**Band gap, ionisation energy and electron affinity in a set of films that contain arsenic**

The following table gives calculated values for the band gap, ionisation energy and electron affinity of 7 films that contain arsenic. All values come from PW91 calculations performed in SIESTA 5.4.2. The crystal structures used in these calculations had previously been relaxed with PBE.

| crystal | crystal structure | film | band gap (eV) | ionisation energy (eV) | electron affinity (eV) |
|---|---|---|---|---|---|
| Al3GaInAs5(11-20) | R3m | 6.2 Å | 0.4 | 5.2 | 4.7 |
| Al3Ga2Sb3As2(010) | Cm | 6.4 Å | 0.2 | 4.9 | 4.6 |
| AlInSbAs(11-20) | R3m | 6.5 Å | 0.3 | 4.8 | 4.6 |
| InAs(110) | zinc blende | 6.5 Å | 0.6 | 4.9 | 4.3 |
| Al2BAs3(11-20) | P3m1 | 3.8 Å | 1.6 | 5.4 | 3.7 |
| CaZn2As2(10-11) | P-3m1 | 9.7 Å | 1.0 | 4.7 | 3.7 |
| AlGaAsN(11-20) | P3m1 | 3.6 Å | 2.3 | 5.4 | 3.1 |

A larger band gap is usually accompanied by a smaller electron affinity in this table. An exception is Al3GaInAs5(11-20) compared with Al3Ga2Sb3As2(010). Its band gap is larger: 0.4 eV versus 0.2 eV. Its electron affinity is larger: 4.7 eV versus 4.6 eV. A mean band gap of 0.4 eV is found for the 3 entries that contain indium, against 1.3 eV for the rest of the table.